**Maximum zone-centre phonon frequency without LO shift and Debye temperature of crystals that contain barium**

The maximum zone-centre phonon frequency without LO shift and Debye temperature listed here for 7 crystals that contain barium are calculated values (PBE, Quantum ESPRESSO).

```
crystal           structure  max. phonon at Γ, no LO shift (cm⁻¹)  elastic Debye temperature (K)
Ba2AlSbO6            P4/mmm                                   628                            534
BaZrO3     cubic perovskite                                   469                            521
BaSrF4               P4/mmm                                   326                            307
BaSrF4                 R-3m                                   289                            302
BaSrSeO              P4/mmm                                   189                            275
BaF2               fluorite                                   230                            273
BaSe              rock salt                                   100                            208
```

Ba2AlSbO6 has the highest Debye temperature in the table (534 K), and BaSe has the lowest Debye temperature (208 K). Crystals with a higher maximum zone-centre phonon frequency without LO shift tend to have a higher Debye temperature.

Not every pair fits. Although the maximum zone-centre phonon frequency without LO shift of BaF2 is higher than that of BaSrSeO (230 cm⁻¹, 189 cm⁻¹), its Debye temperature, 273 K, is lower than the 275 K of BaSrSeO. Mean Debye temperature: 443 K for the 3 crystals that contain oxygen, 272 K for the remaining ones.